This table holds calculated ionisation energy, electron affinity and band gap for 12 films with (110) faces. The method was LDA, and the program CP2K. The crystal structures had been relaxed beforehand with a different method, PBEsol.

```
crystal         crystal structure                    film  ionisation energy (eV)  electron affinity (eV)  band gap (eV)
CdF2(110)                fluorite                   9.5 Å                     7.7                   5.122           2.61
ZnS(110)              zinc blende                  17.0 Å                     6.1                   3.906           2.15
Si4PN3O2(110)                   –   9 Å, P at the surface                     5.9                   4.074           1.83
InAlN2(110)                 I-42d                  10.0 Å                     5.6                   4.622           1.02
YScInN3(110)                 I4mm                   7.0 Å                     4.1                   3.200           0.88
GaAlN2(110)                     –  8 Å, Al at the surface                     4.6                   3.822           0.80
Sc3AlInN5(110)               I4mm                   4.4 Å                     4.1                   3.448           0.68
MgZn2O3(110)                    –  9 Å, Mg at the surface                     4.5                   3.795           0.68
InCuSe2(110)                I-42d                   6.1 Å                     5.3                   4.664           0.64
Sc3In2N5(110)              I4/mmm                   4.5 Å                     4.4                   3.875           0.55
InAs(110)             zinc blende                  12.9 Å                     4.9                   4.430           0.50
ZrGeTe4(110)               Cmc2_1                  11.5 Å                     4.9                   4.481           0.45
```

A nearly equal electron affinity (3.906 eV for ZnS(110), 3.875 eV for Sc3In2N5(110)) does not bring an equal ionisation energy here: the values are 6.1 eV and 4.4 eV. As a tendency, the crystals whose electron affinity is larger also show a higher ionisation energy.

Compared with ZnS(110), InCuSe2(110) has a larger electron affinity, 4.664 eV against 3.906 eV. Its ionisation energy, however, is lower: 5.3 eV against 6.1 eV. The 3 crystals that contain scandium have a mean ionisation energy of 4.2 eV. The others have a mean of 5.5 eV.